Table of lattice parameter a and c/a ratio for crystals with the hcp structure

Here we collect 14 crystals with the hcp structure. For each, the lattice parameter a and c/a ratio were calculated with r2SCAN, using the unnamed plane-wave code.

<table>
<tr><th>crystal</th><th>a (Å)</th><th>c/a</th></tr>
<tr><td>Be</td><td>2.263</td><td>1.574</td></tr>
<tr><td>Ru</td><td>2.706</td><td>1.575</td></tr>
<tr><td>Os</td><td>2.738</td><td>1.576</td></tr>
<tr><td>Re</td><td>2.758</td><td>1.618</td></tr>
<tr><td>Ag</td><td>2.903</td><td>1.636</td></tr>
<tr><td>Ti</td><td>2.936</td><td>1.579</td></tr>
<tr><td>Mg</td><td>3.175</td><td>1.633</td></tr>
<tr><td>Hf</td><td>3.198</td><td>1.578</td></tr>
<tr><td>Zr</td><td>3.246</td><td>1.587</td></tr>
<tr><td>Sc</td><td>3.330</td><td>1.559</td></tr>
<tr><td>Lu</td><td>3.504</td><td>1.556</td></tr>
<tr><td>Tl</td><td>3.521</td><td>1.591</td></tr>
<tr><td>Gd</td><td>3.639</td><td>1.624</td></tr>
<tr><td>Y</td><td>3.683</td><td>1.547</td></tr>
</table>

If we compare the lattice parameter a with the c/a ratio, no consistent pattern appears for these crystals. Among these crystals, Ag has the largest c/a ratio, at 1.636, and Y the smallest c/a ratio, at 1.547.